We calculated the substitution energy and change in volume per atom of 11 niobium-doped crystals with PET-OMat-S as implemented in UPET, and the table that follows reports the values obtained.

\begin{tabular}{lrrrr}
\hline
crystal & crystal structure & defect & substitution energy (eV) & change in volume (\%) \\
\hline
V2AlC & P6\_3/mmc & Nb-doped, cell of 32 atoms & 0.362 & 1.670 \\
Mg2TiSiO6 & R3 & Nb-doped, cell of 40 atoms & 2.220 & 1.029 \\
La2Ti2O7 & Fd-3m & Nb-doped, cell of 44 atoms & 1.015 & 0.902 \\
Mo3B2 & P4/mbm & Nb-doped, cell of 30 atoms & -0.195 & 0.711 \\
TiTa3C4 & Pm-3m & Nb-doped, cell of 32 atoms & 0.992 & 0.575 \\
TaMoN2 & P-6m2 & Nb-doped, cell of 36 atoms & 0.040 & 0.070 \\
Ti2TaAl5 & P4/mmm & Nb-doped, cell of 32 atoms & -0.258 & 0.033 \\
HfSi & Pnma & Nb-doped, cell of 32 atoms & 0.438 & -0.649 \\
HfTiN & Cmmm & Nb-doped, cell of 24 atoms & 0.419 & -0.670 \\
PbSe & rock salt & Nb-doped, cell of 54 atoms & 1.069 & -1.370 \\
Zr4H7O & P-43m & Nb-doped, cell of 24 atoms & 1.462 & -1.638 \\
\hline
\end{tabular}

No evident connection between the change in volume per atom and the substitution energy can be read from the table. Of all the crystals listed, Nb-doped Mg2TiSiO6 shows the highest substitution energy (2.220 eV) and Nb-doped Ti2TaAl5 the lowest (-0.258 eV). If only the 3 crystals that contain oxygen are considered, the average substitution energy is 1.566 eV, whereas the other crystals give an average of 0.358 eV. Energies of the defects are given for neutral defects and for exchange of atoms with the pure elements.